# Calculated volume per atom and density for crystals of space group I4/mmm

For 14 crystals of space group I4/mmm, volume per atom and density were calculated with EAM using LAMMPS. The results are tabulated below. The mean atomic mass column follows directly from each formula and was not calculated.

```json
[
  {"crystal": "TiAu8", "volume per atom (Å³)": 17.224, "mean atomic mass (u)": 180.4, "density (g/cm³)": 17.392},
  {"crystal": "Ag2Au", "volume per atom (Å³)": 17.215, "mean atomic mass (u)": 137.6, "density (g/cm³)": 13.270},
  {"crystal": "Ag8Au", "volume per atom (Å³)": 17.001, "mean atomic mass (u)": 117.8, "density (g/cm³)": 11.503},
  {"crystal": "AgAu3", "volume per atom (Å³)": 16.800, "mean atomic mass (u)": 174.7, "density (g/cm³)": 17.267},
  {"crystal": "Ti2TaW5", "volume per atom (Å³)": 16.460, "mean atomic mass (u)": 149.5, "density (g/cm³)": 15.081},
  {"crystal": "W2Mo3", "volume per atom (Å³)": 15.839, "mean atomic mass (u)": 131.1, "density (g/cm³)": 13.745},
  {"crystal": "TaWMo10", "volume per atom (Å³)": 15.829, "mean atomic mass (u)": 110.4, "density (g/cm³)": 11.577},
  {"crystal": "Pt", "volume per atom (Å³)": 15.572, "mean atomic mass (u)": 195.1, "density (g/cm³)": 20.803},
  {"crystal": "Co2NiPt5", "volume per atom (Å³)": 13.380, "mean atomic mass (u)": 144.0, "density (g/cm³)": 17.871},
  {"crystal": "Fe4Pd", "volume per atom (Å³)": 12.179, "mean atomic mass (u)": 66.0, "density (g/cm³)": 8.993},
  {"crystal": "Fe2Ni5Pd", "volume per atom (Å³)": 11.699, "mean atomic mass (u)": 63.9, "density (g/cm³)": 9.076},
  {"crystal": "Fe4Pt", "volume per atom (Å³)": 11.665, "mean atomic mass (u)": 83.7, "density (g/cm³)": 11.914},
  {"crystal": "Fe4Ni", "volume per atom (Å³)": 11.444, "mean atomic mass (u)": 56.4, "density (g/cm³)": 8.186},
  {"crystal": "Co", "volume per atom (Å³)": 11.165, "mean atomic mass (u)": 58.9, "density (g/cm³)": 8.765}
]
```

TiAu8 has the largest volume per atom in the table, 17.224 Å³. The smallest volume per atom, 11.165 Å³, belongs to Co. Crystals with a larger volume per atom mostly have a higher mean atomic mass. One exception is Ag2Au compared with Pt: its volume per atom is larger (17.215 Å³ against 15.572 Å³), but its mean atomic mass is lower (137.6 u against 195.1 u). The tendency also fails for Ag8Au and Co2NiPt5. With volume per atom values of 17.001 Å³ and 13.380 Å³, Ag8Au has the larger volume per atom, yet its mean atomic mass, 117.8 u, is lower than that of Co2NiPt5, 144.0 u. Ag8Au and AgAu3 have nearly the same volume per atom (17.001 Å³ and 16.800 Å³) but clearly different mean atomic mass (117.8 u and 174.7 u). The series Fe4Ni 11.444 Å³, Fe4Pd 12.179 Å³, Fe4Pt 11.665 Å³ varies one element down a group, and the volume per atom rises at some steps and falls at others. The mean volume per atom is 11.747 Å³ for the 4 crystals that contain iron and 15.649 Å³ for the remainder.